## Poisson's ratio, refractive index, shear modulus and longitudinal speed of sound of crystals that contain silicon

The calculations used PBEsol in VASP 6.6.1 and cover 14 crystals that contain silicon. For each, the table gives the Poisson's ratio, refractive index, shear modulus and longitudinal speed of sound.

| crystal | Poisson's ratio | long-wavelength refractive index | shear modulus (GPa) | longitudinal speed of sound (km/s) |
|---|---|---|---|---|
| Zn3Si2GeC3S3 (P31m) | 0.2416 | 2.830 | 81.31 | 7.32 |
| ZnSiO3 (Amm2) | 0.3257 | 1.704 | 43.16 | 6.81 |
| Ge2SiN4 (spinel) | 0.1994 | 2.513 | 196.05 | 9.50 |
| Cd2MoSiO7 (Cm) | 0.3517 | 2.052 | 31.99 | 5.25 |
| Y2SiGeO7 (Cm) | 0.3284 | 1.841 | 51.80 | 6.81 |
| SiSn3O8 (R-3) | 0.2860 | 2.293 | 116.82 | 7.46 |
| Si2SnN4 (P2_1/m) | 0.3466 | 2.216 | 66.37 | 7.98 |
| Cd2SiGeO6 (R3) | 0.3448 | 2.102 | 60.84 | 6.33 |
| MgSiO3 (Cm) | 0.3012 | 1.810 | 38.27 | 6.32 |
| LuYSi2O7 (C2) | 0.3160 | 1.817 | 63.55 | 6.73 |
| In2SiGeO7 (Cm) | 0.3266 | 1.921 | 51.96 | 6.14 |
| SiC (zinc blende) | 0.1700 | 2.659 | 187.08 | 12.10 |
| Li4SiO4 (Cmcm) | 0.2544 | 1.667 | 55.84 | 8.30 |
| Si5CN8 (F-43m) | 0.2174 | 2.369 | 218.98 | 12.24 |

Crystals with a higher longitudinal speed of sound tend to have a higher shear modulus as well. The tendency does not hold for Li4SiO4 and Zn3Si2GeC3S3. Although Li4SiO4 has a higher longitudinal speed of sound, 8.30 km/s compared with 7.32 km/s, its shear modulus of 55.84 GPa is lower than the 81.31 GPa of Zn3Si2GeC3S3. The 3 crystals that contain carbon have a mean longitudinal speed of sound of 10.55 km/s, compared with 7.06 km/s for the others.